Computed formation energy, density and volume per atom across crystals of space group Pm that contain germanium

We calculate formation energy, density and volume per atom for 16 crystals of space group Pm that contain germanium with PBEsol, using VASP, and list them below. The calculations do not produce the mean atomic mass. The formula determines it.

```
crystal       mean atomic mass (u)  formation energy (eV/atom)  density (g/cm³)  volume per atom (Å³)
Si8GeC3                         28                      0.3469              3.0                 15.13
Si10GeSn                        39                      0.0515              3.1                 21.28
Ti3GeSnC3                       46                      0.2272              5.1                 15.15
SiGePb2O8                       54                     −1.4594              7.9                 11.26
Si4GeSn2C                       54                      0.2928              4.3                 20.82
K6Au2Si5Ge3                     62                     −0.1912              3.5                 28.95
Ge2Sn2SeS3                      70                     −0.3432              5.2                 22.28
Ni2PdPtSi3Ge                    72                     −0.5887              8.8                 13.57
CoPd3SiGe3                      78                     −0.4895              8.8                 14.68
ZrNiPd2Ge4                      82                     −0.4094              8.4                 16.18
Co2NiPtGe4                      83                     −0.3735             10.0                 13.68
W2Si3Ge                         87                     −0.3250             10.5                 13.76
TiPdPt2Si3Ge                    88                     −0.5948              9.5                 15.35
Ge5Sn3                          90                      0.0536              5.5                 27.03
InAg9AuGe                      113                     −0.0078             11.0                 17.08
PdIrGe                         124                     −0.2502             13.9                 14.81
```

As a rule, where the density is higher, the mean atomic mass is higher too. Exceptions exist, among them Ni2PdPtSi3Ge and Ge5Sn3. The density of Ni2PdPtSi3Ge is higher (8.8 g/cm³ versus 5.5 g/cm³), while its mean atomic mass is lower (72 u versus 90 u). Although its atoms are heavier, Ge5Sn3 is the less dense crystal. The reason is space: the volume per atom of Ge5Sn3 is 27.03 Å³, while that of Ni2PdPtSi3Ge is 13.57 Å³. Since density equals mean atomic mass divided by volume per atom, this outweighs the heavier atoms.